Here we compare maximum gap near the Fermi level and distance to the site's neighbours for 15 point defects in crystals that contain gallium. The values come from calculations with r2SCAN, run in VASP.

\begin{tabular}{lrrrr}
\hline
crystal & crystal structure & defect & max. gap near the Fermi level (eV) & mean distance to neighbours (Å) \\
\hline
GaInTe2 & – & 25\% Ge, sheet & 0.52 & 2.7700 \\
AlGa3Sb4 & Pmm2 & Te-doped, cell of 32 atoms & 0.57 & 2.7653 \\
Al2Ga3As5 & R3m & Ge-doped, cell of 30 atoms & 0.73 & 2.5082 \\
Ga2CdS4 & spinel & 12.5\% Sb & 0.77 & 2.5973 \\
AlGaCu2S4 & I-42m & 25\% Zn & 0.86 & 2.3382 \\
Al3Ga2In3N8 & P3m1 & Cd-doped, cell of 48 atoms & 0.91 & 2.2224 \\
AlGa2As3 & P3m1 & Si-doped, cell of 36 atoms & 1.05 & 2.4241 \\
Al5GaAs6 & P3m1 & 5\% Si & 1.09 & 2.4153 \\
AlGaAg2Te4 & I-4 & Zn-doped, cell of 32 atoms & 1.11 & 2.6385 \\
GaAlAs2 & R3m & Si-doped, cell of 28 atoms & 1.33 & 2.3977 \\
AlGa4P5 & Imm2 & 20\% C & 1.38 & 2.0433 \\
Al3GaP4 & Cc & 12.5\% C & 1.63 & 2.0169 \\
AlGa3P4 & P-4m2 & C-doped, cell of 32 atoms & 1.73 & 2.0321 \\
AlGa2N3 & P3m1 & 4.17\% C & 2.36 & 1.9573 \\
GaSe & – & S-doped, sheet, cell of 36 atoms & 2.47 & 2.3542 \\
\hline
\end{tabular}

At the top of the range is GaInTe2 with 25% Ge, with the largest distance to the site's neighbours: 2.7700 Å. At the bottom is AlGa2N3 with 4.17% C, with 1.9573 Å. Look at distance to the site's neighbours and maximum gap near the Fermi level side by side. A larger distance to the site's neighbours usually comes with a smaller maximum gap near the Fermi level. One exception is Zn-doped AlGaAg2Te4 compared with AlGaCu2S4 with 25% Zn. The distance to the site's neighbours of Zn-doped AlGaAg2Te4 is larger (2.6385 Å against 2.3382 Å). Its maximum gap near the Fermi level, 1.11 eV, is still larger than the 0.86 eV of AlGaCu2S4 with 25% Zn. A mean distance to the site's neighbours of 2.0308 Å holds for the 3 crystals that contain phosphorus. The remaining crystals average 2.4490 Å. AlGaCu2S4 with 25% Zn and S-doped GaSe have nearly the same distance to the site's neighbours, 2.3382 Å and 2.3542 Å. Their maximum gap near the Fermi level differs clearly: 0.86 eV against 2.47 eV.